### Results for crystals of space group P3m1, lattice parameter a, maximum atomic spin moment and formation energy

I calculated the lattice parameter a, maximum atomic spin moment and formation energy of 11 crystals of space group P3m1 with PBE+D3(BJ) in GPAW 26.7.0. The results are in the table.

```
crystal	a (Å)	max. spin moment of an atom (μB)	formation energy (eV/atom)
Ti2VMoS8	3.2222	0.751	-1.13
TiVSeS3	3.2606	0.739	-1.04
VW2MoS8	3.1502	0.718	-0.99
NbV3Se4S4	3.2605	0.817	-0.89
VMo3Se3S5	3.1960	0.715	-0.89
V2Mo2Se3S5	3.1953	0.754	-0.89
ReMo2SeS5	3.1890	0.433	-0.75
VW3Se6S2	3.2461	0.797	-0.69
VSn4SeS9	3.6072	1.195	-0.58
HfVPtTe6	3.8985	1.588	-0.48
VSn2Te3Se3	3.8291	1.471	-0.26
```

In most cases, the crystal with the larger maximum atomic spin moment also has the larger lattice parameter a. An exception is V2Mo2Se3S5: its maximum atomic spin moment is larger than that of TiVSeS3 (0.754 μB against 0.739 μB), yet its lattice parameter a is smaller (3.1953 Å against 3.2606 Å).